### Computed maximum zone-centre phonon frequency without LO shift, elastic constant C13, elastic constant C33 and lattice parameter a of crystals of space group P4/nbm

Listed here are 9 crystals of space group P4/nbm together with their maximum zone-centre phonon frequency without LO shift, elastic constant C13, elastic constant C33 and lattice parameter a. The calculations used MACE-MPA-0 as implemented in MACE 0.3.16.

| crystal | max. phonon at Γ, no LO shift (cm⁻¹) | C13 (GPa) | C33 (GPa) | a (Å) |
|---|---|---|---|---|
| NiBi4 | 115.7 | 29 | 45.14 | 6.649 |
| AuBi4 | 81.8 | 46 | 56.75 | 6.912 |
| CsErSe4 | 227.6 | 17 | 63.84 | 6.239 |
| LaIn6 | 168.8 | 35 | 81.07 | 6.669 |
| PtGe4 | 168.4 | 72 | 96.74 | 6.039 |
| LaSi6 | 291.1 | 74 | 148.46 | 5.649 |
| LaAl6 | 363.8 | 54 | 163.01 | 5.965 |
| SnCO4 | 920.0 | 38 | 318.10 | 5.226 |
| GeCO4 | 895.6 | 70 | 415.93 | 4.979 |

On the whole, elastic constant C33 follows maximum zone-centre phonon frequency without LO shift: where the maximum zone-centre phonon frequency without LO shift is higher, the elastic constant C33 tends to be higher. The trend does not hold for CsErSe4 and PtGe4. Although the maximum zone-centre phonon frequency without LO shift of CsErSe4 is higher (227.6 cm⁻¹ versus 168.4 cm⁻¹), its elastic constant C33 is lower (63.84 GPa versus 96.74 GPa). Maximum zone-centre phonon frequency without LO shift ranges from 81.8 cm⁻¹ for AuBi4 up to 920.0 cm⁻¹ for SnCO4.